Crystals of four elements: mean nearest-neighbour distances

Here are mean nearest-neighbour distances for 11 crystals of four elements. The calculations used PBE+D3(BJ) and were carried out in CP2K 2026.2. The mean atomic mass is derived from the formula, not from the calculations.

| crystal | mean atomic mass (u) | mean nearest-neighbour distance (Å) |
|---|---|---|
| SrAl2B2O7 (R32) | 22.93 | 1.556 |
| CsAsH2O4 (P2_1) | 34.23 | 1.500 |
| AlGa3As2N2 (P3m1) | 51.75 | 2.102 |
| SnGeSiC (P3m1) | 57.86 | 2.103 |
| AlAgSeS (Cc) | 61.47 | 2.353 |
| AlGa2InSe6 (R3) | 75.51 | 2.541 |
| CaZnAsI (Pmm2) | 76.82 | 2.658 |
| Ga2In3As4P (R3m) | 81.46 | 2.531 |
| Ga2In4As5P (C2) | 83.69 | 2.536 |
| Sb2As2Te3S3 (C2/m) | 87.23 | 2.657 |
| CsPbIF2 (Pmmm) | 101.00 | 2.829 |

The mean nearest-neighbour distance ranges from 1.500 Å for CsAsH2O4 to 2.829 Å for CsPbIF2. Crystals with a higher mean atomic mass mostly have a larger mean nearest-neighbour distance as well. Compare Ga2In3As4P with AlGa2InSe6. The mean atomic mass of Ga2In3As4P, 81.46 u, is higher than the 75.51 u of AlGa2InSe6. The mean nearest-neighbour distance of Ga2In3As4P, 2.531 Å, is smaller than the 2.541 Å of AlGa2InSe6. This goes against the tendency.